Computed band gap, electron affinity and ionisation energy of films with (0001) faces

The table lists the band gap, electron affinity and ionisation energy of 6 films with (0001) faces. All values were calculated with HSE06+D3(BJ) in VASP. All crystal structures came from an earlier relaxation with PBEsol.

```
crystal	crystal structure	film	band gap (eV)	electron affinity (eV)	ionisation energy (eV)
SiO2(0001)	P3_121	16.4 Å	5.6	4.00	9.59
Gd2O3(0001)	P-3m1	17.5 Å	5.3	1.68	6.96
SnO2(0001)	P3_121	6.3 Å	3.0	6.07	9.06
In2O3(0001)	P3_121	9.8 Å	1.8	6.18	7.96
In2S3(0001)	R-3c	11.7 Å	1.7	5.69	7.41
Te(0001)	P3_121	5.9 Å	0.9	4.73	5.61
```

Where the band gap was larger, the ionisation energy was mostly higher too. Not every pair followed it. Gd2O3(0001) had a larger band gap than In2O3(0001) (5.3 eV against 1.8 eV), but an ionisation energy of 6.96 eV, which was lower than the 7.96 eV of In2O3(0001). The band gap ranged from 0.9 eV for Te(0001) to 5.6 eV for SiO2(0001).